The table below collects the Debye temperature, maximum zone-centre phonon frequency without LO shift and Young's modulus of 11 crystals that contain aluminium, all of which were calculated at the PET-MAD-S 1.6 level with UPET.

```
crystal         structure  elastic Debye temperature (K)  max. phonon at Γ, no LO shift (cm⁻¹)  Young's modulus (GPa)
ScAlGaN3             Imm2                         816.24                                 667.7                  361.4
ScAl2InN4            R-3m                         797.39                                 750.1                  372.1
Al3Mo4             P6/mmm                         549.80                                 590.8                  305.2
AlGa2In3N6             Cm                         501.36                                 711.9                  205.2
VZn2Al             P4/mmm                         478.78                                 349.6                  188.6
Al3Ga2AsP4            R3m                         447.02                                 464.8                  115.5
Nb3Al2W3             Pmm2                         394.54                                 325.8                  258.2
Al3Ir          Cu3Au type                         381.33                                 372.4                  161.4
Al2Ga2InAs5            Cm                         320.90                                 359.0                   93.1
Al2Au        antifluorite                         285.63                                 247.8                  102.8
AlGa2Sb2As         C222_1                         282.68                                 348.6                   82.1
```

On the whole, the Debye temperature and the maximum zone-centre phonon frequency without LO shift rise together: where the Debye temperature is higher, the maximum zone-centre phonon frequency without LO shift is usually higher too. One pair that goes against it is VZn2Al and Al3Ir. Although VZn2Al has the higher Debye temperature, 478.78 K compared with 381.33 K, its maximum zone-centre phonon frequency without LO shift of 349.6 cm⁻¹ is lower than the 372.4 cm⁻¹ of Al3Ir. A mean maximum zone-centre phonon frequency without LO shift of 709.9 cm⁻¹ is found for the 3 crystals that contain nitrogen, whereas the others reach an average of 382.4 cm⁻¹.